## Crystals that contain sulfur: calculated Poisson's ratio, maximum zone-centre phonon frequency without LO shift and mean nearest-neighbour distance

Collected here are the Poisson's ratio, maximum zone-centre phonon frequency without LO shift and mean nearest-neighbour distance of 9 crystals that contain sulfur. None of the values is taken from experiment, since each was obtained in a MACE-MPA-0+D3(BJ) calculation with MACE.

| crystal | Poisson's ratio | max. phonon at Γ, no LO shift (cm⁻¹) | mean nearest-neighbour distance (Å) |
|---|---|---|---|
| NbSeSBr2 (C2/m) | 0.2481 | 440.4 | 2.4581 |
| NbCu3Te2S2 (Cmm2) | 0.2428 | 397.6 | 2.3958 |
| ZrHfSn2S8 (C2/m) | 0.2926 | 333.4 | 2.5565 |
| HfSn4S10 (C2/m) | 0.2567 | 331.9 | 2.5624 |
| PtSn3Se3S5 (Pm) | 0.2580 | 319.1 | 2.5399 |
| GaInSeS (P-6m2) | 0.2623 | 302.0 | 2.5118 |
| Zr3Se4S2 (C2/m) | 0.2172 | 292.9 | 2.6120 |
| In4Se3S (Pm) | 0.2627 | 267.9 | 2.6124 |
| Zn3Hg3Te5S (P3m1) | 0.3711 | 258.2 | 2.6540 |

Within the table, Zn3Hg3Te5S has the largest mean nearest-neighbour distance, at 2.6540 Å, while NbCu3Te2S2 has the smallest, at 2.3958 Å. Crystals with a larger mean nearest-neighbour distance tend to have a lower maximum zone-centre phonon frequency without LO shift, although the trend is not strict. An exception to the trend appears when ZrHfSn2S8 is compared with GaInSeS. The mean nearest-neighbour distance of ZrHfSn2S8, 2.5565 Å, is larger than that of GaInSeS, 2.5118 Å, and still its maximum zone-centre phonon frequency without LO shift is higher, 333.4 cm⁻¹ against 302.0 cm⁻¹.

It should be kept in mind that such calculations cannot tell whether each of these crystals can be made, and several are known only on paper.